Volume per atom and density for a set of crystals that contain aluminium

In VASP 6.6.1, we ran PBE calculations on 11 crystals that contain aluminium. The table holds the resulting volume per atom and density. The mean atomic mass in the table is not a result of the calculations. It follows directly from the chemical formula.

| crystal | structure | volume per atom (Å³) | density (g/cm³) | mean atomic mass (u) |
|---|---|---|---|---|
| Al4Co3Ru | Im-3m | 12.1 | 6.6 | 48 |
| AlN | Fdd2 | 9.8 | 3.5 | 20 |
| Al5Cu3 | I4/mmm | 14.5 | 4.7 | 41 |
| SrAl3 | Cu3Au type | 22.4 | 3.1 | 42 |
| Al4Ni3Pd | P4/mmm | 12.8 | 6.4 | 49 |
| Al4N3 | P-43m | 12.0 | 3.0 | 21 |
| Ta2Al3 | P6/mmm | 24.9 | 5.9 | 89 |
| TiAl3 | F-43m | 21.3 | 2.5 | 32 |
| Al3Rh2 | Pn-3m | 18.9 | 5.0 | 57 |
| AlN | I-43m | 13.1 | 2.6 | 20 |
| TaAlP2SO12 | Cc | 13.7 | 3.5 | 29 |

Crystals with a higher mean atomic mass tend to have a higher density as well. TiAl3 and AlN (Fdd2) go against this tendency. The mean atomic mass is 32 u for TiAl3 and 20 u for AlN (Fdd2), so it is higher for TiAl3, but the density of TiAl3 is lower: 2.5 g/cm³ compared with 3.5 g/cm³.

Although the atoms of TiAl3 are heavier than those of AlN (Fdd2), they occupy more space (21.3 Å³ per atom against 9.8 Å³). Since density is mean atomic mass over volume per atom, this explains why TiAl3 has the lower density. If you split the table into the 3 crystals that contain nitrogen and the rest, the mean density is 3.0 g/cm³ for the first group and 4.7 g/cm³ for the second. The highest density in the table belongs to Al4Co3Ru and the lowest density to TiAl3. Keep in mind that PBE usually overestimates volumes a little, so the densities come out slightly low.